For this comparison I took 9 titanium-doped crystals and calculated their substitution energy and density of states near the Fermi level with PBEsol, using GPAW 26.7.0.

| crystal | crystal structure | defect | substitution energy (eV) | DOS within 0.4 eV of the Fermi level (states/eV per atom) |
|---|---|---|---|---|
| ZrHfN2 | P-3m1 | Ti-doped, cell of 32 atoms | 0.4 | 0.27 |
| Lu2Al8Co | P4/mmm | Ti-doped, cell of 33 atoms | 0.3 | 0.33 |
| HfMo2 | cubic Laves | Ti-doped, cell of 24 atoms | 0.0 | 0.62 |
| Ta3WMo3 | R3m | Ti-doped, −2.25% biaxial strain in the (0001) plane, cell of 28 atoms | 0.0 | 0.53 |
| TaNb3C4 | Pmm2 | Ti-doped, cell of 32 atoms | -0.3 | 0.24 |
| WSi2 | I4/mmm | Ti-doped, +2% biaxial strain in the (001) plane, cell of 27 atoms | -0.4 | 0.21 |
| Ta2VC3 | Immm | Ti-doped, cell of 30 atoms | -0.8 | 0.42 |
| W4Mo | R-3m | Ti-doped, cell of 35 atoms | -0.8 | 0.49 |
| WMo2 | I4/mmm | Ti-doped, cell of 27 atoms | -0.8 | 0.56 |

There is no obvious pattern connecting the density of states near the Fermi level with the substitution energy in this set.